For 11 crystals of space group Pa-3 I computed the density, formation energy and mean nearest-neighbour distance using PBEsol as implemented in VASP. The values are collected below. The mean atomic mass is determined by the formula and is not a computed result.

| crystal | mean atomic mass (u) | density (g/cm³) | formation energy (eV/atom) | mean nearest-neighbour distance (Å) |
|---|---|---|---|---|
| PtBi2 | 204.3 | 13.40 | -0.24 | 2.7774 |
| PtN2 | 74.4 | 13.40 | 0.19 | 1.6366 |
| CdO2 | 48.1 | 6.39 | -0.60 | 1.7610 |
| MgF2 | 20.8 | 3.43 | -3.52 | 2.0177 |
| GeP2 | 44.9 | 4.28 | 0.02 | 2.2563 |
| PdSb2 | 116.6 | 8.62 | -0.38 | 2.6736 |
| WAs2 | 111.2 | 9.54 | 0.58 | 2.5485 |
| CdSe2 | 90.1 | 6.21 | -0.32 | 2.5181 |
| CuBr | 71.7 | 6.13 | -0.30 | 2.4302 |
| CdTe2 | 122.5 | 6.76 | -0.18 | 2.8380 |
| CdS2 | 58.8 | 4.71 | -0.37 | 2.2781 |

Of all entries, CdTe2 comes out with the largest mean nearest-neighbour distance (2.8380 Å), while PtN2 has the smallest (1.6366 Å). Crystals with a larger mean nearest-neighbour distance mostly have a higher mean atomic mass as well, though not without exceptions. Compare GeP2 with PtN2: the first has the larger mean nearest-neighbour distance (2.2563 Å against 1.6366 Å) and still the lower mean atomic mass (44.9 u against 74.4 u).